**Lattice parameter a, minimum direct gap and density for crystals of space group Fm-3m that contain oxygen**

The table lists 9 crystals of space group Fm-3m that contain oxygen with their lattice parameter a, minimum direct gap and density, calculated with PBE in ABINIT 10.8.3. The mean atomic mass is not a calculated result. It follows from the formula.

```
crystal     a (Å)  mean atomic mass (u)  minimum direct gap (eV)  density (g/cm³)
Ca6TiO8    9.4828                    28                     3.46             3.24
BaCaZr2O6  8.3742                    46                     3.23             5.16
BaCaHf2O6  8.3041                    63                     3.68             7.31
HfSnPb2O6  8.2706                    81                     2.52             9.48
Ba2HfTiO6  8.2150                    60                     2.43             7.15
Ba2TiSnO6  8.1874                    54                     2.70             6.50
Sr2HfTiO6  8.0708                    50                     2.55             6.29
BaSrTi2O6  7.9553                    42                     1.80             5.50
BaCaTi2O6  7.9070                    37                     1.82             4.96
```

The largest lattice parameter a in the table is found for Ca6TiO8 (9.4828 Å), the smallest for BaCaTi2O6 (7.9070 Å). Crystals with a larger lattice parameter a mostly have a larger minimum direct gap as well. Against the tendency, the minimum direct gap of HfSnPb2O6 is smaller than that of Ba2TiSnO6 (2.52 eV against 2.70 eV), although HfSnPb2O6 has the larger lattice parameter a (8.2706 Å against 8.1874 Å). With only one element changing down its group, the lattice parameter a still shows no consistent direction: BaCaTi2O6 7.9070 Å, BaCaZr2O6 8.3742 Å, BaCaHf2O6 8.3041 Å. Mean lattice parameter a: 8.1572 Å for the 6 crystals that contain barium, 8.6081 Å for all others.